The table lists the band gap and surface energy of 8 films with (100) faces that contain oxygen, calculated with PBEsol in CP2K.

```json
[
  {"crystal": "SnO2(100)", "crystal structure": "rutile", "film": "11.9 Å", "band gap (eV)": 1.481, "surface energy (J/m²)": 1.20},
  {"crystal": "ZrTiO4(100)", "crystal structure": "I-4m2", "film": "5.8 Å", "band gap (eV)": 2.621, "surface energy (J/m²)": 0.80},
  {"crystal": "La2CuO4(100)", "crystal structure": "I4/mmm", "film": "5.9 Å", "band gap (eV)": 0.000, "surface energy (J/m²)": 1.12},
  {"crystal": "CoPdO2(100)", "crystal structure": "R-3m", "film": "7.2 Å", "band gap (eV)": 0.000, "surface energy (J/m²)": 1.33},
  {"crystal": "RuWO4(100)", "crystal structure": "Cmmm", "film": "10.2 Å", "band gap (eV)": 0.000, "surface energy (J/m²)": 1.77},
  {"crystal": "IrO2(100)", "crystal structure": "rutile", "film": "11.2 Å", "band gap (eV)": 0.000, "surface energy (J/m²)": 2.35},
  {"crystal": "KLaTi2O6(100)", "crystal structure": "I-42m", "film": "10.9 Å", "band gap (eV)": 2.390, "surface energy (J/m²)": 0.99},
  {"crystal": "Y2TeO2(100)", "crystal structure": "I4/mmm", "film": "5.8 Å", "band gap (eV)": 0.000, "surface energy (J/m²)": 1.37}
]
```

The highest surface energy belongs to IrO2(100) and the lowest surface energy to ZrTiO4(100). The surface energy and the band gap broadly run in opposite directions: crystals with a higher surface energy generally have a smaller band gap. SnO2(100) and La2CuO4(100) run against this: SnO2(100) has the higher surface energy (1.20 J/m² against 1.12 J/m²), yet its band gap is larger, 1.481 eV against 0.000 eV.